The table below gives the maximum gap near the Fermi level, change in volume per atom and distance to the site's neighbours for 16 tin-doped crystals, all of them calculated with LDA in CP2K.

```
crystal     crystal structure                      defect  max. gap near the Fermi level (eV)  change in volume (%)  mean distance to neighbours (Å)
Al2GaInP4               P-42m  Sn-doped, cell of 32 atoms                                 1.4                 -0.21                           2.4891
Ga2O3                    R-3c  Sn-doped, cell of 40 atoms                                 2.3                  2.93                           2.0734
Al2AsP                   P3m1  Sn-doped, cell of 32 atoms                                 0.9                  2.25                           2.5681
ZnTe                 wurtzite  Sn-doped, cell of 36 atoms                                 0.6                  2.67                           2.9684
Al2SbAs                  C222  Sn-doped, cell of 24 atoms                                 0.6                  1.85                           2.7285
Al3InO6                    R3  Sn-doped, cell of 40 atoms                                 3.2                  3.81                           2.0432
Si7Ge                    P3m1  Sn-doped, cell of 32 atoms                                 0.3                  1.51                           2.4755
ScInN2                  P-3m1  Sn-doped, cell of 36 atoms                                 0.6                 -0.13                           2.2108
Zn2Si2As3P                 C2  Sn-doped, cell of 48 atoms                                 1.1                  1.30                           2.5276
GeO2                 P4_2/mnm  Sn-doped, cell of 48 atoms                                 1.9                  1.77                           1.9910
Mg2Ge            antifluorite  Sn-doped, cell of 24 atoms                                 0.3                  2.17                           2.8246
CaCd2P2                 P-3m1  Sn-doped, cell of 30 atoms                                 0.4                  2.06                           2.8725
BiIO                   P4/nmm  Sn-doped, cell of 24 atoms                                 0.6                 -1.04                           2.1949
AlInP2                    R3m  Sn-doped, cell of 28 atoms                                 1.2                 -0.13                           2.4986
AlPS4                   P-42c  Sn-doped, cell of 24 atoms                                 1.1                  2.14                           2.5640
AlGa4As5                  I-4  Sn-doped, cell of 30 atoms                                 0.6                  1.58                           2.5390
```

The change in volume per atom ranges from -1.04 % for Sn-doped BiIO to 3.81 % for Sn-doped Al3InO6. The change in volume per atom and the distance to the site's neighbours show no consistent relation across these crystals.